The following table gives calculated values for the gap between filled and empty levels and maximum atomic spin moment of 15 point defects in crystals that contain oxygen. All values come from PBE calculations performed in VASP 6.6.1. Before the calculations, the structures were relaxed with r2SCAN.

```
crystal,crystal structure,defect,gap between filled and empty levels (eV),max. spin moment of an atom (μB)
KNa2AsO4,I-42m,"Sn-doped, cell of 32 atoms",0.00,0.16
TiZnO3,R-3,"Sb-doped, cell of 40 atoms",0.05,0.19
Sr2ZnMoO6,I4/m,"Sr vacancy, cell of 29 atoms",0.00,0.03
ZrSiO4,C2,25% Ga,0.77,0.40
TiO2,Pbcn,25% Ga,0.14,0.35
YNbO4,P2/c,"Ca-doped, cell of 24 atoms",0.00,0.06
ZnCdSiGeO6,R3,"Ga-doped, cell of 40 atoms",0.00,0.08
BaCaW2O8,I-4,"In-doped, cell of 48 atoms",0.12,0.43
Si3GeO8,C2,"Sb-doped, cell of 48 atoms",0.70,0.22
Nb2O5,C2/m,12.5% Ru,0.24,1.72
AlBO3,R-3c,"Si-doped, cell of 40 atoms",0.32,0.36
Li3AsO4,Pmn2_1,"Cl-doped, cell of 32 atoms",0.47,0.24
LuYTa2O8,C2,"middle pair of N dopants, cell of 24 atoms",0.51,1.01
LaYNb2O8,C2,"Nb vacancy (site 2 of 2), cell of 23 atoms",0.66,0.34
Lu3GaO6,R-3,"Ga vacancy (site 2 of 2), cell of 39 atoms",0.00,0.22
```

A larger gap between filled and empty levels is usually accompanied by a larger maximum atomic spin moment in this table. An exception is Sb-doped Si3GeO8 compared with In-doped BaCaW2O8. Its gap between filled and empty levels is larger: 0.70 eV versus 0.12 eV. Its maximum atomic spin moment is smaller: 0.22 μB versus 0.43 μB.